For this part of the report, 9 crystals of space group I4/mmm were calculated with PET-MAD-S 1.6+D3(BJ) in UPET, and their density and mean nearest-neighbour distance are given in the table. Unlike the other columns, the mean atomic mass did not come from the calculations, since it follows from the formula alone.

```
crystal      density (g/cm³)  mean nearest-neighbour distance (Å)  mean atomic mass (u)
Cs4RbCa2As3            4.043                                 3.44                 92.20
RbK2Cl3                2.333                                 3.12                 45.00
Ca4CI4                 4.352                                 2.93                 75.55
Ca4CBr4                3.730                                 2.78                 54.66
Ca4CCl4                2.729                                 2.70                 34.90
Zr4As4C                4.822                                 2.51                 75.18
Bi2SeO2                9.627                                 2.50                105.79
K2HgO2                 4.972                                 2.22                 62.16
SnF4                   4.978                                 1.95                 38.94
```

Bi2SeO2 came out with the highest density, 9.627 g/cm³, and RbK2Cl3 with the lowest density, 2.333 g/cm³. I found that a higher density usually went together with a smaller mean nearest-neighbour distance. This did not hold for Cs4RbCa2As3 and Ca4CCl4. The density of Cs4RbCa2As3 was higher, 4.043 g/cm³ against 2.729 g/cm³, yet its mean nearest-neighbour distance was larger, 3.44 Å against 2.70 Å. The series Ca4CCl4 2.729 g/cm³, Ca4CBr4 3.730 g/cm³, Ca4CI4 4.352 g/cm³ replaced one element by the member below it in the same group, and each replacement raised the density.